The maximum zone-centre phonon frequency without LO shift, elastic constant C33 and bulk modulus listed here for 12 crystals that contain nitrogen are calculated values. We obtained them with PET-MAD-S 1.6+D3(BJ) in UPET. The column with the mean atomic mass was not calculated. It is simply worked out from the chemical formula.

| crystal | structure | max. phonon at Γ, no LO shift (cm⁻¹) | mean atomic mass (u) | C33 (GPa) | bulk modulus (GPa) |
|---|---|---|---|---|---|
| ScAl2InN4 | R3m | 755.4 | 34 | 524.61 | 235 |
| GaBN2 | P-4m2 | 961.4 | 27 | 515.89 | 278 |
| ZnMoN2 | P6_3/mmc | 751.9 | 47 | 505.43 | 287 |
| YSc2AlN4 | R3m | 711.6 | 33 | 433.49 | 197 |
| YSc2GaN4 | R3m | 682.4 | 38 | 397.93 | 195 |
| Zn3Si2GeN6 | P31m | 1004.0 | 34 | 395.38 | 181 |
| Lu2ScInN4 | R3m | 637.5 | 71 | 384.43 | 187 |
| YSc2InN4 | R3m | 649.0 | 44 | 375.28 | 182 |
| YScInN3 | I4mm | 594.1 | 48 | 290.44 | 179 |
| Al2PN | P3m1 | 771.9 | 25 | 254.25 | 128 |
| ScInN2 | R3m | 585.2 | 47 | 237.54 | 138 |
| InBAsN | P-6m2 | 731.2 | 54 | 27.03 | 68 |

Of the crystals listed, ScAl2InN4 has the highest elastic constant C33 (524.61 GPa) and InBAsN the lowest (27.03 GPa). Across the table, a higher elastic constant C33 tends to go with a higher bulk modulus.

Compare ScAl2InN4 with ZnMoN2. Although ScAl2InN4 has the higher elastic constant C33 (524.61 GPa, against 505.43 GPa), its bulk modulus of 235 GPa is lower than the 287 GPa of ZnMoN2. The elastic constant C33 decreases steadily as one element moves down its group of the periodic table: YSc2AlN4 433.49 GPa, YSc2GaN4 397.93 GPa, YSc2InN4 375.28 GPa.